## Calculated values of band gap and effective electron mass across crystals of space group Amm2 that contain fluorine

The table below collects the band gap and effective electron mass for 7 crystals of space group Amm2 that contain fluorine. Every value comes from a PBEsol calculation carried out in GPAW.

| crystal | band gap (eV) | electron mass (mₑ) |
|---|---|---|
| TaTlF8 | 1.676 | 0.456 |
| VTlF8 | 1.597 | 0.508 |
| BaSrPb2HF7 | 3.129 | 0.632 |
| NaLiMg2F6 | 6.818 | 0.643 |
| BaPb3HF7 | 3.356 | 0.944 |
| Sr3MgHF7 | 4.103 | 1.455 |
| Sr3CaHF7 | 4.837 | 1.658 |

Of all entries, Sr3CaHF7 has the largest effective electron mass, at 1.658 mₑ, while TaTlF8 has the smallest effective electron mass, at 0.456 mₑ. In general, the band gap follows the effective electron mass: where the effective electron mass is larger, the band gap is usually larger too. One departure from this trend is Sr3MgHF7: its effective electron mass of 1.455 mₑ is larger than that of NaLiMg2F6 (0.643 mₑ), yet its band gap, 4.103 eV, is smaller than the 6.818 eV of NaLiMg2F6.

Not every crystal here is known to be makeable, since calculations of this kind do not settle that question, and some exist only on paper.